Using LDA in Quantum ESPRESSO, densities of states near the Fermi level were calculated for 12 crystals that contain tantalum, and the table gives the results. All structures come from an earlier relaxation with r2SCAN, a different method. The mean atomic mass is not a result of the calculations but follows directly from the formula.

| crystal | DOS within 0.2 eV of the Fermi level (states/eV per atom) | mean atomic mass (u) |
|---|---|---|
| NaLiTa2S6 (Cmmm) | 0.215 | 58.42 |
| Ba2TaAsO6 (P4/mmm) | 0.050 | 62.65 |
| TiTaC2 (C2/m) | 0.297 | 63.21 |
| TaNb3P4 (Imm2) | 0.237 | 72.95 |
| TaNbC2 (R-3m) | 0.363 | 74.47 |
| TaW2Si6 (C2/m) | 0.243 | 79.68 |
| Ta2NbCN2 (Pm) | 0.223 | 82.47 |
| NaLiTa2Se6 (Cmmm) | 0.244 | 86.57 |
| TiTaCo2Ru2 (Imm2) | 1.227 | 91.47 |
| TaNb4Ru5 (P2/m) | 0.687 | 105.79 |
| TaAl2W3Mo2 (C2) | 0.311 | 122.29 |
| TaGe (Cmcm) | 0.630 | 126.79 |

At the top of the range, TiTaCo2Ru2 reaches a density of states near the Fermi level of 1.227 states/eV per atom. At the bottom stands Ba2TaAsO6 with 0.050 states/eV per atom. As a rule, a higher mean atomic mass goes with a higher density of states near the Fermi level in this table. Against the trend, the density of states near the Fermi level of Ta2NbCN2 (0.223 states/eV per atom) is lower than that of TiTaC2 (0.297 states/eV per atom), even though the mean atomic mass of Ta2NbCN2 is higher, 82.47 u against 63.21 u.